Calculations with rMS-RPBEl, run in VASP, supplied the density and mean nearest-neighbour distance of the 13 crystals that contain germanium collected in the table below.

\begin{tabular}{lrr}
\hline
crystal & density (g/cm³) & mean nearest-neighbour distance (Å) \\
\hline
HgGeH6 (Fm-3m) & 4.746 & 1.736 \\
Pt2SiGe3 (Pn-3m) & 10.020 & 2.577 \\
Cu2Ge (antifluorite) & 7.456 & 2.435 \\
MgGeO3 (Cmcm) & 5.118 & 1.948 \\
Mg2SiGeSe6 (R3) & 4.630 & 2.524 \\
Mg2TiGeSe6 (R3) & 4.614 & 2.595 \\
GeSn2 (fluorite) & 6.246 & 2.991 \\
MgGeSe3 (R-3) & 4.805 & 2.588 \\
ZnGeH6 (R-3) & 2.859 & 1.697 \\
Mg2Ge (antifluorite) & 3.018 & 2.788 \\
Mg2HfGeSe6 (R3) & 5.344 & 2.629 \\
TiPtGe (half-Heusler) & 9.933 & 2.578 \\
HfGeO4 (Cmmm) & 7.820 & 1.950 \\
\hline
\end{tabular}

The mean nearest-neighbour distance and the density show no clear connection in this table. Pt2SiGe3 and Mg2TiGeSe6 are almost identical in mean nearest-neighbour distance, at 2.577 Å and 2.595 Å, yet their density differs clearly: 10.020 g/cm³ against 4.614 g/cm³. Of all the crystals listed, GeSn2 has the largest mean nearest-neighbour distance, namely 2.991 Å, and ZnGeH6 the smallest, namely 1.697 Å.